## Formation energy, minimum optical phonon frequency, maximum zone-centre phonon frequency without LO shift and lattice parameter a of crystals of space group P4/nmm that contain antimony

Here we look at 9 crystals of space group P4/nmm that contain antimony. Their formation energy, minimum optical phonon frequency, maximum zone-centre phonon frequency without LO shift and lattice parameter a were calculated in VASP with r2SCAN, and the table below shows the results.

| crystal | formation energy (eV/atom) | min. optical phonon at Γ (cm⁻¹) | max. phonon at Γ, no LO shift (cm⁻¹) | a (Å) |
|---|---|---|---|---|
| KCdSb | -0.52 | 26.31 | 145 | 4.83 |
| BaCdSbF | -2.04 | 49.48 | 230 | 4.62 |
| CsMgSb | -0.74 | 52.00 | 256 | 4.94 |
| ThSbTe | -1.22 | 54.84 | 149 | 4.45 |
| ThSbSe | -1.46 | 56.60 | 171 | 4.29 |
| ThSbS | -1.54 | 60.22 | 250 | 4.20 |
| RbMgSb | -0.73 | 63.47 | 262 | 4.89 |
| KMgSb | -0.74 | 79.40 | 269 | 4.82 |
| CaLiSb | -1.08 | 81.59 | 375 | 4.53 |

The lattice parameter a ranges from 4.20 Å for ThSbS up to 4.94 Å for CsMgSb. If you plot the lattice parameter a against the formation energy, most points follow a rising trend, so a higher formation energy usually means a larger lattice parameter a. You can see an exception in KCdSb and CsMgSb: KCdSb has the higher formation energy of the two, -0.52 eV/atom compared with -0.74 eV/atom, and still its lattice parameter a (4.83 Å) is smaller than that of CsMgSb (4.94 Å). If we split the table into the 3 crystals that contain thorium and the remaining ones, the mean lattice parameter a is 4.31 Å for the first group and 4.77 Å for the second.